Below are the calculated electron affinity, minimum direct gap and ionisation energy of 8 films that contain aluminium. All values come from PBEsol calculations in GPAW with local orbitals. The crystal structures were relaxed beforehand with PBE.

| crystal | crystal structure | film | electron affinity (eV) | minimum direct gap (eV) | ionisation energy (eV) |
|---|---|---|---|---|---|
| GaAlN2(11-20) | – | 8 Å, Ga at the surface | 3.7 | 2.04 | 5.780 |
| AlGa2As2P(11-20) | P3m1 | 4.0 Å | 3.6 | 1.97 | 5.435 |
| Al5Ga3B2N10(11-20) | – | 8 Å, B at the surface | 3.3 | 2.11 | 5.372 |
| Al2AsP(010) | Cm | 6.0 Å | 5.1 | 0.28 | 5.341 |
| Al2SbAs(11-20) | P3m1 | 4.2 Å | 3.6 | 1.82 | 5.316 |
| Al5Ga3In2N10(11-20) | – | 8 Å, In at the surface | 4.0 | 1.33 | 5.281 |
| AlGaInAs3(010) | Imm2 | 4.2 Å | 3.8 | 1.40 | 5.161 |
| Sc2Al5Ga3N10(11-20) | – | 8 Å, Sc at the surface | 2.1 | 2.31 | 4.418 |

Sc2Al5Ga3N10(11-20) shows the largest minimum direct gap in the table, 2.31 eV, while Al2AsP(010) shows the smallest, 0.28 eV. In general, the electron affinity is smaller where the minimum direct gap is larger. GaAlN2(11-20) does not follow this tendency: its minimum direct gap is larger than that of Al2SbAs(11-20) (2.04 eV compared with 1.82 eV), yet its electron affinity is larger (3.7 eV compared with 3.6 eV). The mean minimum direct gap is 1.95 eV for the 4 crystals that contain nitrogen and 1.37 eV for all others.